The table covers 9 crystals that contain silver. Its columns give the c-axis product of resistivity and mean free path and transverse speed of sound, computed with r2SCAN in the unnamed code.

```
crystal  structure  c-axis product of resistivity and mean free path (×10⁻¹⁶ Ω m²)  transverse speed of sound (km/s)
AgAu        P4/mmm                                                          10.248                               1.4
AgAuSn2      P-3m1                                                          14.679                               1.5
GaCuAg        P3m1                                                           9.422                               1.7
AlCuAg2       P3m1                                                          12.689                               2.1
AgIr2W      P4/mmm                                                           9.577                               2.3
TiGa2Ag      I-4m2                                                           7.575                               2.4
Al3CuAg       P3m1                                                          15.037                               2.8
AgRh3       P4/mmm                                                           8.287                               2.9
AgRhRu2       P3m1                                                          11.759                               2.9
```

These crystals show no clear relation between c-axis product of resistivity and mean free path and transverse speed of sound.